We calculated the change in volume per atom and distance to the site's neighbours of 14 point defects in crystals that contain arsenic with LDA, using Quantum ESPRESSO, and collected the results in the table below.

| crystal | crystal structure | defect | change in volume (%) | mean distance to neighbours (Å) |
|---|---|---|---|---|
| GaInSbAs | R3m | 25% Zn, +1.5% biaxial strain in the (0001) plane | 0.02 | 2.5551 |
| GaAl3As4 | R3m | Cd-doped, cell of 32 atoms | 0.91 | 2.5554 |
| TiAsCl | P3m1 | 25% S, −1% biaxial strain in the (0001) plane | −1.84 | 2.3924 |
| Al2InAsN2 | I-4m2 | Zn-doped, cell of 30 atoms | −2.38 | 2.0552 |
| Ga2SbAs | P-4m2 | 25% Sn, +2.4% biaxial strain in the (001) plane | 0.00 | 2.5795 |
| Ga6AsP2N3 | P31m | 16.7% Zn | −1.87 | 2.1272 |
| AlGa2SbAs2 | P3m1 | 25% Zn | −1.20 | 2.5340 |
| AlIn3As3P | R3m | 16.7% Mg | −0.62 | 2.5797 |
| Al2SbAs | R3m | Si-doped, cell of 28 atoms | 0.03 | 2.5201 |
| GaIn2AsP2 | P3m1 | Pb-doped, cell of 24 atoms | 3.61 | 2.6988 |
| InAs | zinc blende | Cd-doped, cell of 32 atoms | −0.31 | 2.5865 |
| NiAs2 | Pnnm | 25% Mn | −1.86 | 2.3020 |
| In3As2N | P3m1 | 25% Ge | −0.74 | 2.6042 |
| GaIn5As3N3 | P31m | 20% Ge | −1.14 | 2.4204 |

Of all entries, Pb-doped GaIn2AsP2 has the largest change in volume per atom (3.61 %) and Zn-doped Al2InAsN2 the smallest change in volume per atom (−2.38 %). The distance to the site's neighbours mostly goes up with the change in volume per atom. Si-doped Al2SbAs and In3As2N with 25% Ge are an exception. Si-doped Al2SbAs has a larger change in volume per atom than In3As2N with 25% Ge (0.03 % and −0.74 %), but a smaller distance to the site's neighbours (2.5201 Å and 2.6042 Å). Crystals that contain nitrogen (4 of them) average −1.53 % in change in volume per atom, against −0.13 % for the remainder.